## Formation energy and c-axis Drude plasma energy for a set of crystals of three elements

The formation energy and c-axis Drude plasma energy of 9 crystals of three elements were computed with r2SCAN in the unnamed code. The table collects the results.

| crystal | formation energy (eV/atom) | c-axis Drude plasma energy (eV) |
|---|---|---|
| InCuAg2 (P-6m2) | 0.14 | 8.142 |
| WMoGe4 (P4/mmm) | 0.01 | 2.816 |
| Ti3Cu2W (P4/mmm) | −0.04 | 3.674 |
| GaMo2C (R3m) | −0.15 | 3.305 |
| TaMoN (P3m1) | −0.51 | 7.328 |
| Nb2GaC (R3m) | −0.63 | 2.437 |
| LaGa3Rh (I4mm) | −0.77 | 4.049 |
| Ta2NbN3 (P-62m) | −1.36 | 3.117 |
| Sc2AsS (R-3m) | −1.90 | 5.115 |

The formation energy ranges from −1.90 eV/atom for Sc2AsS to 0.14 eV/atom for InCuAg2. No clear relation between the c-axis Drude plasma energy and the formation energy is apparent in these data.